## Results for point defects in crystals that contain boron: substitution energy and change in volume per atom

This table gives the substitution energy and change in volume per atom of 11 point defects in crystals that contain boron. The values are results of calculations with PET-OMat-S in UPET.

| crystal | crystal structure | defect | substitution energy (eV) | change in volume (%) |
|---|---|---|---|---|
| GaInBAs3 | P3m1 | Se-doped, cell of 24 atoms | -0.5 | 5.82 |
| YRu3B2 | P6/mmm | Hf-doped, cell of 36 atoms | 0.1 | -0.54 |
| GaBP2 | R3m | Si-doped, +1% biaxial strain in the (0001) plane, cell of 28 atoms | 0.2 | -0.56 |
| ScB2 | P6/mmm | C-doped, cell of 24 atoms | 0.4 | -1.43 |
| B2TeS2 | I4_1md | Sn-doped, cell of 30 atoms | 1.0 | 6.72 |
| InBP2 | R3m | Pb-doped, cell of 28 atoms | 1.2 | 0.74 |
| LaB4C2 | Amm2 | P-doped, cell of 28 atoms | 1.4 | 4.54 |
| AlBSb2 | R3m | Pb-doped, cell of 28 atoms | 1.4 | 2.49 |
| MgScB4 | Pmmm | In-doped, cell of 24 atoms | 1.9 | 1.41 |
| MnB2 | P6/mmm | Al-doped, cell of 24 atoms | 3.2 | 5.64 |
| BN | Cmc2_1 | C-doped, +1% biaxial strain in the (11-20) plane, cell of 32 atoms | 4.1 | 0.49 |

The substitution energy reaches its maximum for C-doped BN and its minimum for Se-doped GaInBAs3. The two values are 4.1 eV and -0.5 eV. In this table, the change in volume per atom and the substitution energy show no clear relation. We treat neutral defects only. The energies assume that atoms are exchanged with the pure elements.